## Films with (11-20) faces: band gap, ionisation energy, electron affinity and mean nearest-neighbour distance

The table below lists the band gap, ionisation energy, electron affinity and mean nearest-neighbour distance of 6 films with (11-20) faces. I calculated all values with PBEsol in SIESTA 5.4.2.

```
crystal         crystal structure   film  band gap (eV)  ionisation energy (eV)  electron affinity (eV)  mean nearest-neighbour distance (Å)
In2SbP(11-20)                 R3m  6.7 Å            0.3                     4.8                     4.4                                 2.63
InAlSb2(11-20)               P3m1  4.5 Å            1.5                     5.1                     3.6                                 2.68
CdHgTeS(11-20)               P3m1  4.4 Å            2.1                     5.7                     3.6                                 2.55
RbBrO3(11-20)                 R3m  9.2 Å            3.6                     6.7                     3.0                                 1.95
Ga2PN(11-20)                  R3m  7.0 Å            1.0                     5.3                     4.3                                 2.03
PtTeSe(11-20)                P3m1  3.9 Å            0.2                     4.5                     4.3                                 2.54
```

Crystals with a larger band gap mostly turn out to have a higher ionisation energy as well. InAlSb2(11-20) and Ga2PN(11-20) break the pattern. With 1.5 eV, InAlSb2(11-20) has the larger band gap (against 1.0 eV for Ga2PN(11-20)), while its ionisation energy of 5.1 eV is lower than the 5.3 eV of Ga2PN(11-20). The largest band gap in the table belongs to RbBrO3(11-20), at 3.6 eV, and the smallest to PtTeSe(11-20), at 0.2 eV.